Calculated volume per atom and elastic constant C11 for crystals with the rock-salt structure

For 6 crystals with the rock-salt structure, the table reports the volume per atom and elastic constant C11, computed at the revPBE level in GPAW.

| crystal | volume per atom (Å³) | C11 (GPa) |
|---|---|---|
| PbTe | 36.2 | 95.1 |
| PbSe | 30.7 | 105.2 |
| PbS | 27.7 | 114.1 |
| ScBi | 28.0 | 124.2 |
| ScSb | 26.0 | 143.6 |
| ZnO | 10.4 | 209.9 |

As a tendency, the volume per atom is smaller for crystals whose elastic constant C11 is higher. The tendency does not hold for ScBi and PbS. Although the elastic constant C11 of ScBi is higher (124.2 GPa compared with 114.1 GPa), its volume per atom, 28.0 Å³, is larger than that of PbS, 27.7 Å³.